The table gives calculated minimum direct gap and volume per atom for 14 crystals that contain indium. The calculations were done in VASP 6.6.1 at the HSE06 level. Unlike the other columns, the mean atomic mass is taken from the formula and not from the calculations.

| crystal | structure | mean atomic mass (u) | minimum direct gap (eV) | volume per atom (Å³) |
|---|---|---|---|---|
| La2AlInO6 | R-3 | 51.56 | 6.1 | 12.39 |
| InSbF6 | R-3 | 43.82 | 4.7 | 17.57 |
| Sc2AlInN4 | P2/m | 35.97 | 2.7 | 10.93 |
| InAgO2 | P6_3/mmc | 63.67 | 2.5 | 14.86 |
| CuInS2 | R-3m | 60.62 | 2.4 | 22.85 |
| AlInP2 | I-42d | 50.94 | 2.4 | 22.84 |
| YSc2InN4 | P2/m | 43.71 | 1.9 | 12.44 |
| Ga2In3P5 | I-4m2 | 63.88 | 1.8 | 23.46 |
| ScInN2 | P4/nmm | 46.95 | 1.7 | 11.95 |
| Ga3InAs4 | P-43m | 77.96 | 0.9 | 24.22 |
| InCuSe2 | I-42d | 84.08 | 0.9 | 24.88 |
| Ga3In2As5 | Imm2 | 81.34 | 0.7 | 24.99 |
| InN | zinc blende | 64.41 | 0.5 | 15.49 |
| GaInAs2 | P3m1 | 83.60 | 0.4 | 25.73 |

When we compare the volume per atom with the mean atomic mass, we see that a larger volume per atom usually comes with a higher mean atomic mass. This does not hold for InSbF6 and La2AlInO6, though: the volume per atom of InSbF6 is larger (17.57 Å³ compared with 12.39 Å³), yet its mean atomic mass is lower than that of La2AlInO6 (43.82 u compared with 51.56 u). For the 3 crystals in the table that contain scandium, the mean volume per atom comes to 11.77 Å³. For all the others it is 20.84 Å³. The volume per atom ranges from 10.93 Å³ for Sc2AlInN4 up to 25.73 Å³ for GaInAs2.